## Calculated shear modulus and volume per atom of crystals that contain cobalt

For 15 crystals that contain cobalt, the table gives the shear modulus and volume per atom as calculated with PET-OMat-S in UPET.

| crystal | structure | shear modulus (GPa) | volume per atom (Å³) |
|---|---|---|---|
| Co2WMoO8 | P2 | 58.22 | 11.299 |
| Co3NiSi3Ge | R3 | 89.70 | 11.367 |
| Co3Ni3W2 | Pmmm | 100.72 | 11.771 |
| Fe14CoPd | Pm-3m | 77.33 | 11.877 |
| V12FeCoNi2 | Fm-3 | 90.30 | 12.618 |
| Fe2CoPd | Pmma | 53.62 | 12.726 |
| CoIrSiGe | Pmm2 | 73.18 | 13.399 |
| Li2MnCoP2 | P-4m2 | 46.00 | 13.430 |
| TiMnCo4Sn2 | P4/nmm | 81.84 | 13.788 |
| AlCo3SnS2 | R-3m | 67.06 | 14.672 |
| Co7Sn4 | P-6m2 | 43.89 | 14.712 |
| Ti6Co2NiW3 | Cmmm | 56.55 | 14.721 |
| Al6Co | Immm | 34.85 | 14.938 |
| In3CoCu | P3m1 | 38.36 | 18.682 |
| Mn2CoAgSb2 | R3m | 31.06 | 19.247 |

No crystal here exceeds Mn2CoAgSb2 in volume per atom, and none falls below Co2WMoO8. As a tendency, the volume per atom is smaller in those crystals whose shear modulus is higher.

V12FeCoNi2 and Co2WMoO8 depart from this pattern. The shear modulus is higher for V12FeCoNi2 (90.30 GPa) than for Co2WMoO8 (58.22 GPa), yet the volume per atom of V12FeCoNi2, at 12.618 Å³, is larger than the 11.299 Å³ found for Co2WMoO8. The comparison of TiMnCo4Sn2 with Fe2CoPd gives one more exception. The shear modulus is higher for TiMnCo4Sn2 (81.84 GPa) than for Fe2CoPd (53.62 GPa), whereas TiMnCo4Sn2's volume per atom of 13.788 Å³ is larger than the 12.726 Å³ found for Fe2CoPd.